Crystals that contain oxygen and their band gap and density

Here we have 14 crystals that contain oxygen, and for each one the table lists the band gap and density, which we calculated with PBEsol in VASP.

| crystal | band gap (eV) | density (g/cm³) |
|---|---|---|
| MoPbO4 (I4_1md) | 0.96 | 7.184 |
| Ti3NO3 (R-3m) | 0.00 | 4.571 |
| TaHO3 (R-3c) | 2.39 | 8.577 |
| Si3SnO8 (P-4m2) | 3.55 | 2.342 |
| HfO2 (Fd-3m) | 4.71 | 3.920 |
| ZrTi2N2O (I4mm) | 0.00 | 6.185 |
| Hf3TiO8 (P2/m) | 2.34 | 8.317 |
| BaSrNiWO6 (F-43m) | 0.90 | 7.504 |
| BaAl2SnO6 (R32) | 0.30 | 6.142 |
| As2O3 (P-3m1) | 0.75 | 5.744 |
| HfNb3O8 (I-42m) | 0.00 | 7.724 |
| CaLa2TiO6 (P2_1/c) | 3.24 | 5.746 |
| VCr2O4 (spinel) | 0.00 | 4.993 |
| TlCuO2 (P-4m2) | 0.00 | 8.766 |

For density, the two ends are TlCuO2 at 8.766 g/cm³ and Si3SnO8 at 2.342 g/cm³. Band gap and density don't seem to be connected in any clear way for these crystals.

Band gaps calculated with PBEsol are usually smaller than measured ones. These calculations do not settle whether the crystals can be made. Some of them have only ever existed on paper.